This section treats 16 crystals that contain silver. The table gives their elastic constant C12, maximum zone-centre phonon frequency without LO shift and shear modulus, each computed with SevenNet-l3i5 in SevenNet 0.13.0. Calculations of this kind do not show whether all of these crystals can be made. Some of them exist only on paper.

```
crystal,C12 (GPa),"max. phonon at Γ, no LO shift (cm⁻¹)",shear modulus (GPa)
Fe2Ag3Pd3 (P4mm),101.07,205.4,33.5
Al3AgAs2Se2 (P-4m2),30.19,373.9,15.1
Ag2Pd7 (P-31m),120.47,181.1,45.6
NaNb2AgO6 (R3),87.37,868.9,23.7
RbIn6Ag4 (P-6m2),33.53,113.4,7.3
NbAgRu2 (Heusler),197.93,211.2,36.0
Zr5AgSn3 (P6_3/mcm),83.75,194.8,40.1
AlGaAg2O4 (P-3m1),81.67,675.7,48.3
Cu2AgPt (R3m),169.18,238.7,47.1
Cs3K2AgSb2 (R-3m),7.42,161.1,5.4
NiAg (R-3m),117.47,227.9,43.8
NaAgO (P4/mmm),30.28,484.7,27.3
LiTlAg2 (I4/mmm),46.00,257.1,11.8
MgAg (CsCl type),59.04,181.0,13.2
Sr2Cd5Ag5 (P-6m2),39.14,179.4,14.3
ZrAgSiAs (P4/nmm),112.83,313.0,36.5
```

The elastic constant C12 spans a range from 7.42 GPa for Cs3K2AgSb2 to 197.93 GPa for NbAgRu2. The elastic constant C12 and the shear modulus largely move together: where the elastic constant C12 is higher, the shear modulus is usually higher too. Compare NbAgRu2 with AlGaAg2O4. The elastic constant C12 of NbAgRu2 is higher (197.93 GPa against 81.67 GPa), while its shear modulus is lower (36.0 GPa against 48.3 GPa). A comparison of MgAg with NaAgO gives one more exception. The elastic constant C12 is higher for MgAg (59.04 GPa) than for NaAgO (30.28 GPa), but the shear modulus is lower for MgAg (13.2 GPa) than for NaAgO (27.3 GPa).